### Crystals of space group I4/mmm: bulk modulus and elastic constant C33

Calculations with PBEsol, run in VASP 6.6.1, supply the bulk modulus and elastic constant C33 of the 10 crystals of space group I4/mmm in the table.

\begin{tabular}{lrr}
\hline
crystal & bulk modulus (GPa) & C33 (GPa) \\
\hline
Hf3C2N & 269 & 591.71 \\
Ba3In2Cl2O5 & 74 & 90.11 \\
CaPd2As2 & 101 & 157.66 \\
TiTa2N3 & 334 & 704.08 \\
Nb2Mo & 213 & 330.38 \\
Pd8Mo & 218 & 283.88 \\
PdBi2 & 67 & 78.59 \\
Li3BrCl2 & 32 & 58.83 \\
AgAuSn & 100 & 131.82 \\
NbP2 & 182 & 468.73 \\
\hline
\end{tabular}

Of all entries, TiTa2N3 shows the highest bulk modulus (334 GPa), while Li3BrCl2 shows the lowest (32 GPa). The table shows a tendency for the bulk modulus to increase along with the elastic constant C33. One exception involves NbP2 and Pd8Mo. Although NbP2 has the higher elastic constant C33, with 468.73 GPa against 283.88 GPa, its bulk modulus of 182 GPa is lower than that of Pd8Mo, 218 GPa.